Mean nearest-neighbour distance and Fermi velocity of crystals with the fluorite structure from calculation

The mean nearest-neighbour distance and Fermi velocity in this table belong to 13 crystals with the fluorite structure and result from calculations with r2SCAN in VASP 6.6.1.

| crystal | mean nearest-neighbour distance (Å) | mean Fermi velocity (×10⁵ m/s) |
|---|---|---|
| AuSb2 | 2.9593 | 11.2 |
| PtPb2 | 2.9282 | 9.2 |
| CaSi2 | 2.8679 | 6.0 |
| PtSn2 | 2.8043 | 9.4 |
| NbAl2 | 2.6958 | 4.1 |
| PtSi2 | 2.4961 | 7.1 |
| LaH2 | 2.4513 | 5.4 |
| SmH2 | 2.3997 | 0.5 |
| SbO2 | 2.2662 | 3.9 |
| LuH2 | 2.1604 | 7.7 |
| NbO2 | 2.1528 | 1.8 |
| IrO2 | 2.1336 | 4.7 |
| TiH2 | 1.9097 | 2.0 |

Of all entries, AuSb2 shows the highest Fermi velocity (11.2 ×10⁵ m/s) and SmH2 the lowest (0.5 ×10⁵ m/s). Sort the table by Fermi velocity, and the mean nearest-neighbour distance mostly increases along with it. Compare LuH2 and NbAl2: the Fermi velocity is 7.7 ×10⁵ m/s for LuH2 and 4.1 ×10⁵ m/s for NbAl2, while the mean nearest-neighbour distance is 2.1604 Å and 2.6958 Å. So LuH2 has the higher Fermi velocity but a smaller mean nearest-neighbour distance. Another exception appears for IrO2 and SmH2. The Fermi velocity of IrO2 is higher than that of SmH2, at 4.7 ×10⁵ m/s versus 0.5 ×10⁵ m/s, but IrO2 has a smaller mean nearest-neighbour distance: 2.1336 Å compared with 2.3997 Å.